Calculated density of states near the Fermi level, surface energy, mean nearest-neighbour distance and work function of films with (110) faces

For 9 films with (110) faces, the density of states near the Fermi level, surface energy, mean nearest-neighbour distance and work function were calculated with GPAW 26.7.0 at the PBE level and are given in the table.

```
crystal,crystal structure,film,DOS within 0.2 eV of the Fermi level (states/eV per atom),surface energy (J/m²),mean nearest-neighbour distance (Å),work function (eV)
Ca(110),fcc,5.9 Å,1.62,0.534,3.77,2.79
InP(110),rock salt,9.8 Å,0.54,0.605,2.68,4.62
Li3Hg(110),Fm-3m,6.9 Å,0.55,0.614,2.76,3.43
Li2AgSn(110),F-43m,9.3 Å,0.40,0.682,2.75,4.13
Ni2SiGe(110),Pmm2,6.9 Å,0.37,0.789,2.36,4.70
Ta2NbC3(110),I4/mmm,9.0 Å,0.37,1.556,2.14,3.52
Pd(110),fcc,7.0 Å,2.32,1.590,2.71,4.77
TiSi2(110),Cmcm,10.3 Å,0.46,1.831,2.48,3.37
TiMoSi4(110),F222,8.2 Å,0.52,2.269,2.49,4.24
```

There is a tendency for the mean nearest-neighbour distance to be larger in crystals whose density of states near the Fermi level is higher. The trend is broken by InP(110) and Li2AgSn(110). With 0.54 states/eV per atom, InP(110) has a higher density of states near the Fermi level than Li2AgSn(110) with 0.40 states/eV per atom, but the mean nearest-neighbour distance of InP(110) (2.68 Å) is smaller than that of Li2AgSn(110) (2.75 Å).